What you see in the table are the band gap and mean nearest-neighbour distance of 13 crystals of space group P4/mbm that contain oxygen, calculated with r2SCAN using VASP. The column with the mean atomic mass needs no calculation at all. You can read it off the formula.

| crystal | band gap (eV) | mean atomic mass (u) | mean nearest-neighbour distance (Å) |
|---|---|---|---|
| SrZrO3 | 3.810 | 45.37 | 2.2010 |
| SrHfO3 | 4.280 | 62.82 | 2.1811 |
| Sr2ZrSnO6 | 3.647 | 48.12 | 2.1751 |
| Sr2HfSnO6 | 3.678 | 56.84 | 2.1675 |
| Sr2HfRuO6 | 0.000 | 55.08 | 2.1256 |
| Sr2TiSnO6 | 2.409 | 43.78 | 2.1111 |
| AgNbO3 | 1.294 | 49.75 | 2.0970 |
| NaNbO3 | 2.098 | 32.78 | 2.0826 |
| MoTeO6 | 0.575 | 39.94 | 1.8942 |
| ReMoO6 | 0.000 | 47.27 | 1.8800 |
| CrTeO6 | 0.000 | 34.45 | 1.8382 |
| CrOsO6 | 0.000 | 42.28 | 1.8292 |
| MoSO6 | 0.152 | 28.00 | 1.7432 |

Here is a nice series: Sr2TiSnO6 2.409 eV, Sr2ZrSnO6 3.647 eV, Sr2HfSnO6 3.678 eV. One element moves down its group, and the band gap grows with each step. If you sort by band gap, the mean nearest-neighbour distance tends to climb along with it. It is a tendency, not a strict rule. One pair that breaks the pattern is MoTeO6 and Sr2HfRuO6. The band gap of MoTeO6 is 0.575 eV and that of Sr2HfRuO6 is 0.000 eV, yet the mean nearest-neighbour distance of MoTeO6, 1.8942 Å, is smaller than the 2.1256 Å of Sr2HfRuO6. MoSO6 and ReMoO6 break the pattern too. MoSO6 has the larger band gap of the two (0.152 eV against 0.000 eV), but its mean nearest-neighbour distance of 1.7432 Å is smaller than the 1.8800 Å of ReMoO6. If we split the table, the 6 crystals that contain strontium average 2.971 eV in band gap, and the others average 0.588 eV.